Calculations with PBEsol in Quantum ESPRESSO 7.5 give the minimum direct gap and basal-plane lattice thermal conductivity at 300 K for the 6 crystals of space group R-3m in the table below. The mean atomic mass is fixed by the composition, so it is given here without any calculation.

```
crystal	mean atomic mass (u)	minimum direct gap (eV)	basal-plane lattice thermal conductivity at 300 K (W/(m K))
GeC	42.32	1.70	153
B4C3	11.32	2.23	58
ZnSiN2	30.37	2.79	16
CdGeN2	53.26	0.97	9
Sr2PI	83.28	1.54	2
MgCdSe2	73.66	0.75	2
```

In most of the table, the minimum direct gap falls as the mean atomic mass rises, so that a higher mean atomic mass tends to come with a smaller minimum direct gap. ZnSiN2 and B4C3 go against this. Although ZnSiN2 has the higher mean atomic mass of the two (30.37 u and 11.32 u), its minimum direct gap of 2.79 eV is larger than the 2.23 eV of B4C3.